## Calculated values of band gap, electron affinity and ionisation energy across sheets that contain chlorine

This table collects the calculated band gap, electron affinity and ionisation energy of 14 sheets that contain chlorine. VASP 6.6.1 serves for all calculations, which use rev-vdW-DF2.

```
crystal,form,band gap (eV),electron affinity (eV),ionisation energy (eV)
AgPb4ClO4,single layer,2.66,2.953,5.61
PbHClO,single layer,3.40,2.731,6.14
Ag2ReCl6,single layer,0.66,5.735,6.39
MnGeCl6,single layer,0.80,5.619,6.42
MnCdCl4,single layer,1.89,4.676,6.56
MnSnCl6,single layer,1.16,5.404,6.57
CdCoCl4,single layer,0.37,6.265,6.64
NiCl2,4 layers,0.85,5.786,6.64
CrCl3,single layer,1.77,4.992,6.77
FeCl3,single layer,0.24,6.981,7.23
BeCl2,2 layers,5.86,1.915,7.78
ZnCl2,4 layers,4.13,3.809,7.94
CaCl2,5 layers,5.21,2.786,8.00
CdCl2,5 layers,3.40,4.665,8.06
```

The electron affinity and the band gap run in opposite directions: where the electron affinity is larger, the band gap is usually smaller. One exception is ZnCl2: its electron affinity is larger than that of PbHClO (3.809 eV against 2.731 eV), yet its band gap is larger (4.13 eV against 3.40 eV). With 5.86 eV, BeCl2 reaches the largest band gap of the set. FeCl3 marks the other end with 0.24 eV.